For 12 films with (010) faces that contain oxygen, the mean nearest-neighbour distance and surface energy given here were computed with SevenNet-0, using SevenNet.

```
crystal         crystal structure    film  mean nearest-neighbour distance (Å)  surface energy (J/m²)
SrCa4O5(010)                 C2/m   5.1 Å                               2.3152                    1.5
Cd2SnO4(010)                 Pbam  14.9 Å                               2.1366                    0.7
Mg3CdO4(010)                 C2/m   4.6 Å                               2.1090                    1.9
Na2ZnSnO4(010)               C2/m   6.3 Å                               2.0882                    1.1
ZrHfO4(010)                    Pc  10.6 Å                               2.0266                    1.0
RhIrO4(010)                  Cmmm  12.9 Å                               1.9637                    0.9
Zn3CdO4(010)                   Cm   5.0 Å                               1.9513                    0.7
TiNbO4(010)                  Cmmm  10.2 Å                               1.9505                    0.6
ThZrTiO6(010)                  Cm   3.9 Å                               1.9472                    0.7
TiRuO4(010)                  Cmmm   6.7 Å                               1.8715                    0.5
TiV3O8(010)                  Immm   9.7 Å                               1.8703                    0.5
PbSO3(010)                 P2_1/m   8.1 Å                               1.7474                    0.3
```

Crystals with a higher surface energy tend to have a larger mean nearest-neighbour distance as well, though the trend is not strict. Among the crystals that break the pattern are ZrHfO4(010) and Cd2SnO4(010), where a higher surface energy for ZrHfO4(010) (1.0 J/m² against 0.7 J/m²) goes with a smaller mean nearest-neighbour distance (2.0266 Å against 2.1366 Å). No crystal here exceeds SrCa4O5(010) in mean nearest-neighbour distance, and none falls below PbSO3(010), whose value of 1.7474 Å compares with 2.3152 Å for SrCa4O5(010).